Volumes per atom across a set of crystals of 5 elements

The values in this table were calculated, not taken from elsewhere: volumes per atom for 6 crystals of 5 elements, from PBE+D3 runs in Quantum ESPRESSO 7.5. The mean atomic mass was not a result of the calculations but followed from the formula.

```
crystal              mean atomic mass (u)  volume per atom (Å³)
NaZnCO3F (P-6m2)                       24                  11.6
Al2B2AsPN2 (P-6m2)                     26                  15.4
KZnCO3F (P-6m2)                        26                  12.9
RbZnCO3F (P-6m2)                       33                  13.8
CsKAgSbCl6 (F-43m)                     61                  30.5
CsRbInAgBr6 (F-43m)                    92                  33.9
```

CsRbInAgBr6 had the largest volume per atom in the table (33.9 Å³), and NaZnCO3F had the smallest volume per atom (11.6 Å³). There was a general tendency for a higher mean atomic mass to go with a larger volume per atom. RbZnCO3F and Al2B2AsPN2 did not fit this. The mean atomic mass of RbZnCO3F was higher (33 u against 26 u), but its volume per atom was smaller, 13.8 Å³ against 15.4 Å³.